## Table of density of states near the Fermi level and volume per atom, crystals of three elements

The table lists density of states near the Fermi level and volume per atom for 14 crystals of three elements, calculated with TPSS in VASP. Mean atomic mass is not a calculated result. It follows from the formula.

| crystal | structure | DOS within 0.2 eV of the Fermi level (states/eV per atom) | mean atomic mass (u) | volume per atom (Å³) |
|---|---|---|---|---|
| Al4NiPt3 | R3 | 0.20 | 94 | 14.10 |
| SrTi3O6 | R32 | 0.45 | 33 | 11.44 |
| NbSiC2 | P6_3mc | 0.45 | 36 | 12.43 |
| Ge3SnPb2 | I-4m2 | 0.14 | 125 | 31.93 |
| TiAl2W | Pmmm | 0.51 | 71 | 15.47 |
| Ti2NbGe6 | C222 | 0.34 | 69 | 15.94 |
| TaMoN | P4/nmm | 0.26 | 97 | 12.44 |
| Mg2CdBi2 | P-3m1 | 0.26 | 116 | 29.01 |
| TaCo2Ir | P4/mmm | 0.72 | 123 | 12.90 |
| AlPN2 | P-4m2 | 0.23 | 21 | 10.79 |
| Cu3AsSe4 | P-43m | 0.44 | 73 | 22.00 |
| MoSiC2 | P-4m2 | 0.71 | 37 | 11.78 |
| Hf2TeN2 | P-3m1 | 0.12 | 103 | 16.38 |
| TiAlN2 | P4/nmm | 0.20 | 26 | 9.04 |

Density of states near the Fermi level ranges from 0.12 states/eV per atom for Hf2TeN2 to 0.72 states/eV per atom for TaCo2Ir. No clear link between density of states near the Fermi level and volume per atom appears in these data.